Calculated transverse speed of sound and volume per atom are given below for 10 crystals that contain titanium. All values were obtained with SevenNet-l3i5 using SevenNet 0.13.0.

\begin{tabular}{lrr}
\hline
crystal & transverse speed of sound (km/s) & volume per atom (Å³) \\
\hline
ZrTiSi3Ge (C2) & 3.48 & 15.787 \\
ZrTi3Si4 (Pmc2\_1) & 4.18 & 15.716 \\
Ti3InN2 (P6\_3/mmc) & 3.65 & 12.803 \\
TiCo4Mo (F-43m) & 3.28 & 12.235 \\
TiF2 (fluorite) & 3.15 & 11.642 \\
Hf3TiN4 (Pm-3m) & 3.25 & 11.247 \\
ZrTiNb2N4 (P4mm) & 3.68 & 11.014 \\
TiTaWC3 (Imm2) & 3.38 & 10.689 \\
Ti3VO8 (C2/m) & 4.64 & 10.613 \\
Ti2Cr2C3 (C2/m) & 4.04 & 10.480 \\
\hline
\end{tabular}

In terms of transverse speed of sound, Ti3VO8 comes top with 4.64 km/s and TiF2 bottom with 3.15 km/s. The volume per atom and the transverse speed of sound do not appear to be related in any consistent way here. Although the volume per atom is nearly equal for ZrTiSi3Ge and ZrTi3Si4 (15.787 Å³ against 15.716 Å³), their transverse speed of sound differs markedly: 3.48 km/s against 4.18 km/s.